Below you'll find Fermi velocity and density of states near the Fermi level for 8 crystals that contain carbon. These are calculated values (LDA, run in GPAW). Before these calculations, the structures had been relaxed with PBEsol, which is another method. The values for mean atomic mass follow from the formula alone and weren't calculated.

| crystal | structure | mean Fermi velocity (×10⁵ m/s) | mean atomic mass (u) | DOS within 0.2 eV of the Fermi level (states/eV per atom) |
|---|---|---|---|---|
| Ta2C | CdI2 type | 4.30 | 124.6 | 0.239 |
| HfTaC2 | P4/mmm | 7.92 | 95.9 | 0.270 |
| TaNbCN | R3m | 7.73 | 75.0 | 0.294 |
| HfMoC2 | P4/mmm | 6.59 | 74.6 | 0.402 |
| HfVCN | R3m | 4.05 | 63.9 | 0.443 |
| CdSiCS | P3m1 | 3.13 | 46.1 | 0.421 |
| NbCrCN | R3m | 2.51 | 42.7 | 0.604 |
| TiMoC2 | P4/mmm | 6.28 | 42.0 | 0.406 |

Of all the crystals listed, HfTaC2 has the highest Fermi velocity and NbCrCN the lowest Fermi velocity: 7.92 ×10⁵ m/s and 2.51 ×10⁵ m/s, respectively. Broadly, the crystals with a higher Fermi velocity are the ones with a lower density of states near the Fermi level, though there are exceptions. TaNbCN and Ta2C go against it. The Fermi velocity of TaNbCN is higher than that of Ta2C (7.73 ×10⁵ m/s and 4.30 ×10⁵ m/s), but the density of states near the Fermi level of TaNbCN is higher: 0.294 states/eV per atom compared with 0.239 states/eV per atom. Taking the 3 crystals that contain tantalum as one group, their mean Fermi velocity is 6.65 ×10⁵ m/s, while the other crystals average 4.51 ×10⁵ m/s.